Mean nearest-neighbour distance and formation energy of selected crystals that contain nitrogen

Using UPET at the PET-OMat-S level, the mean nearest-neighbour distance and formation energy were obtained for 18 crystals that contain nitrogen. They are listed below.

| crystal | mean nearest-neighbour distance (Å) | formation energy (eV/atom) |
|---|---|---|
| AlGa3AsPN2 (Cm) | 2.1084 | -0.31 |
| Hf2VN3 (P2_1/m) | 2.1822 | -1.53 |
| Co8PN (P-42m) | 1.9781 | 0.25 |
| Ba3B2N4 (P2_12_12_1) | 1.8255 | -1.06 |
| Al4InN5 (Immm) | 2.0325 | -0.84 |
| Ga3In2N5 (R3m) | 2.0150 | -0.22 |
| HfAl2WN4 (P3m1) | 2.0946 | -0.85 |
| Sc3BN4 (P2_1/m) | 1.8897 | -1.43 |
| Sb3N5 (Imm2) | 2.0448 | 0.70 |
| CdSnN2 (P-4m2) | 2.1477 | 0.21 |
| CdSiN2 (R-3m) | 1.8117 | 0.41 |
| ZrMo2CN2 (Imm2) | 2.1433 | -0.63 |
| InN (WC type) | 2.3912 | 0.58 |
| TaNb2CN2 (Immm) | 2.1844 | -0.84 |
| ScB2N3 (P3m1) | 1.6449 | -0.70 |
| AlIn2SbN2 (P3m1) | 2.1719 | -0.30 |
| AlIn2N3 (C2/m) | 2.1574 | -0.07 |
| Nb4BP2N (P-3m1) | 2.3391 | -0.84 |

The formation energy ranges from -1.53 eV/atom for Hf2VN3 to 0.70 eV/atom for Sb3N5. The mean nearest-neighbour distance and the formation energy appear unrelated for these crystals. The mean nearest-neighbour distance hardly differs between Al4InN5 and Sb3N5 (2.0325 Å, 2.0448 Å), while the formation energy does: -0.84 eV/atom against 0.70 eV/atom. Not every crystal here need be one that can be made, since some exist only on paper, and the calculations do not settle this.